### Calculated Poisson's ratio, minimum optical phonon frequency and Debye temperature for crystals of space group Cm that contain selenium

Calculated Poisson's ratio, minimum optical phonon frequency and Debye temperature for 10 crystals of space group Cm that contain selenium. Method MACE-MPA-0+D3(BJ), program MACE 0.3.16. Note on mean atomic mass: derived from the formula only.

```
crystal	Poisson's ratio	min. optical phonon at Γ (cm⁻¹)	elastic Debye temperature (K)	mean atomic mass (u)
LiSbSe2	0.293	57.94	221.2	72
InSb3Te4Se2	0.316	40.56	157.8	115
ScAl2InSe6	0.316	39.55	244.6	69
AlGaIn2Se6	0.333	33.38	216.2	80
MgCd2Te2Se	0.364	32.27	165.5	97
Cd4Te2SeS	0.372	27.81	159.9	102
Zn3Cd5Se8	0.363	24.74	188.2	87
CaMg2ZnCd2Se6	0.390	23.43	177.2	71
InCdAgSe3	0.401	22.72	146.5	95
Ag2HgSiTe3Se	0.392	17.95	135.0	113
```

LiSbSe2 has the highest minimum optical phonon frequency in the table, 57.94 cm⁻¹. Ag2HgSiTe3Se has the lowest, 17.95 cm⁻¹. Crystals with a higher Poisson's ratio mostly have a lower minimum optical phonon frequency. MgCd2Te2Se and Zn3Cd5Se8 go against the trend. Poisson's ratio: 0.364 and 0.363. Minimum optical phonon frequency: 32.27 cm⁻¹ and 24.74 cm⁻¹, so the minimum optical phonon frequency of MgCd2Te2Se is higher.

The results do not establish that all these crystals can be prepared. Several may exist only on paper.